Table of formation energy and volume per atom for crystals of three elements

For this exercise we computed the formation energy and volume per atom of 9 crystals of three elements with PBE, using VASP 6.6.1, and collected the results in the following table.

| crystal | structure | formation energy (eV/atom) | volume per atom (Å³) |
|---|---|---|---|
| Ga5Co2Ru3 | R-3m | -0.273 | 13.21 |
| CaCoO2 | P4/mmm | -1.872 | 11.75 |
| LaGeAs | I-4m2 | -0.785 | 24.75 |
| Pt8SiGe3 | P-6m2 | -0.283 | 15.87 |
| Cd2NF | P-3m1 | -0.350 | 15.36 |
| LiCo6Pb4 | R-3m | 0.345 | 16.80 |
| TaMo5N6 | P-6m2 | -0.451 | 10.34 |
| Zr3TaFe8 | R3m | -0.257 | 14.11 |
| NaAgS | Pnma | -0.518 | 24.30 |

Knowing the formation energy of a crystal here tells you little about its volume per atom, since the two show no clear connection. The volume per atom is largest for LaGeAs, at 24.75 Å³, and smallest for TaMo5N6, at 10.34 Å³.